I ran PBE calculations in the unnamed plane-wave code for 6 point defects in crystals that contain rubidium, and the table gives their substitution energy, distance to the site's neighbours and change in volume per atom.

```
crystal	crystal structure	defect	substitution energy (eV)	mean distance to neighbours (Å)	change in volume (%)
Rb4Ni3Pd3S8	C2	Al-doped, cell of 36 atoms	-0.3	2.308	1.11
Rb5CuSe3	P-62m	Te-doped, cell of 27 atoms	0.2	2.690	1.96
Rb3As	P6_3/mmc	Ge-doped, cell of 24 atoms	1.8	3.890	2.22
RbNaH2O2	Pm	Cs-doped, cell of 36 atoms	0.1	3.274	2.48
Cs2RbF3	Fmmm	Se-doped, −1.2% biaxial strain in the (110) plane, cell of 30 atoms	5.0	3.310	3.39
Rb2MnS2	Ibam	Bi-doped, cell of 30 atoms	1.9	2.848	4.02
```

The change in volume per atom and the substitution energy tend to move together in this set: crystals with a larger change in volume per atom usually have a higher substitution energy. An exception to this is Cs-doped RbNaH2O2. Its change in volume per atom (2.48 %) is larger than that of Te-doped Rb5CuSe3 (1.96 %), yet its substitution energy (0.1 eV) is lower than the 0.2 eV of Te-doped Rb5CuSe3. Of the crystals in the table, Se-doped Cs2RbF3 has the highest substitution energy, at 5.0 eV, and Al-doped Rb4Ni3Pd3S8 has the lowest substitution energy, at -0.3 eV.

All defects here are neutral. Their energies refer to atoms exchanged with the pure elements.